This brief covers 17 crystals of two elements. Their density, mean nearest-neighbour distance and density of states near the Fermi level, as listed in the table, were calculated with TM in VASP 6.6.1. The mean atomic mass is not a calculated result but follows directly from the chemical formula.

| crystal | density (g/cm³) | mean nearest-neighbour distance (Å) | mean atomic mass (u) | DOS within 0.2 eV of the Fermi level (states/eV per atom) |
|---|---|---|---|---|
| LiO (rock salt) | 2.38 | 2.00 | 11 | 1.25 |
| Nb4Al3 (P6/mmm) | 6.48 | 2.62 | 65 | 0.94 |
| AlMo3 (Fm-3m) | 8.58 | 2.71 | 79 | 0.83 |
| TaPt (Pmma) | 19.48 | 2.78 | 188 | 0.79 |
| AlRu (CsCl type) | 8.05 | 2.58 | 64 | 0.79 |
| Mo3Sn (Pm-3n) | 10.26 | 2.62 | 102 | 0.59 |
| Ti4Al3 (P6/mmm) | 4.03 | 2.58 | 39 | 0.56 |
| TiSi (NiAs type) | 4.31 | 2.65 | 38 | 0.56 |
| AuSn4 (I4_1/a) | 9.01 | 2.87 | 134 | 0.49 |
| AuSn4 (Ccce) | 9.12 | 2.85 | 134 | 0.44 |
| ScGa2 (P6/mmm) | 5.97 | 2.62 | 61 | 0.37 |
| AuSn (NiAs type) | 11.70 | 2.81 | 158 | 0.33 |
| ScB2 (P6/mmm) | 3.71 | 2.05 | 22 | 0.30 |
| Ta3C2 (R-3m) | 14.91 | 2.18 | 113 | 0.28 |
| Ge3C (P3m1) | 5.67 | 2.12 | 57 | 0.19 |
| CrB3 (R-3m) | 4.50 | 1.82 | 21 | 0.16 |
| HfS (WC type) | 10.43 | 2.59 | 105 | 0.06 |

The mean nearest-neighbour distance ranges from 1.82 Å for CrB3 to 2.87 Å for AuSn4 (I4_1/a). Mean nearest-neighbour distance and mean atomic mass broadly go together in this set, with a larger mean nearest-neighbour distance usually matched by a higher mean atomic mass. The tendency does not hold for TiSi compared with Ta3C2. Although the mean nearest-neighbour distance of TiSi is larger, 2.65 Å as opposed to 2.18 Å, its mean atomic mass of 38 u is lower than the 113 u of Ta3C2.